The table below lists 7 crystals with the rutile structure. For each crystal it gives the lattice parameter c and elastic constant C12. All values were calculated with r2SCAN+D3(BJ) in VASP 6.6.1.

| crystal | c (Å) | C12 (GPa) |
|---|---|---|
| PbO2 | 3.41 | 127 |
| TeO2 | 3.40 | 152 |
| SeI2 | 3.89 | 11 |
| CO2 | 4.61 | 9 |
| CS2 | 5.81 | 5 |
| SI2 | 3.76 | 12 |
| Se2C | 5.87 | 4 |

Sort the crystals by elastic constant C12. Then sort them by lattice parameter c. The second list is exactly the first one reversed. Let us start with the elastic constant C12. TeO2 has the highest elastic constant C12 in the table, at 152 GPa. Se2C has the lowest, at 4 GPa. Some crystals contain oxygen. There are 3 of them. On average, their elastic constant C12 is 96 GPa. For the others, the average is 8 GPa.